# Table of layer spacing and energy above the bulk for sheets that contain bismuth

The table lists the layer spacing and energy above the bulk of 12 sheets that contain bismuth, calculated with SevenNet-l3i5+D3(BJ) in SevenNet 0.13.0.

```
crystal          form  layer spacing (Å)  energy above the bulk (J/m²)
BiSb3Te6     2 layers              10.07                          0.45
Bi2Sb2Te5Se  2 layers              10.03                          0.45
BiSb3Te3Se3  2 layers               9.91                          0.41
BiTeCl       2 layers               6.28                          0.28
Bi5SbTe9     2 layers              10.13                          0.45
BiSbSe3      3 layers               9.33                          0.41
Bi2Sb2Se3S3  2 layers               9.11                          0.42
BiAsTeSe2    3 layers               9.30                          0.34
GaBiCS       3 layers               7.69                          0.37
Bi2Se2S      2 layers               9.39                          0.40
MnBi2Te2Se2  2 layers              13.31                          0.42
MnBi2Te4     2 layers              13.54                          0.46
```

As a rule, where the energy above the bulk is higher, the layer spacing is larger too. Against this tendency, Bi2Sb2Se3S3 has a higher energy above the bulk than Bi2Se2S (0.42 J/m² against 0.40 J/m²) and yet a smaller layer spacing (9.11 Å against 9.39 Å).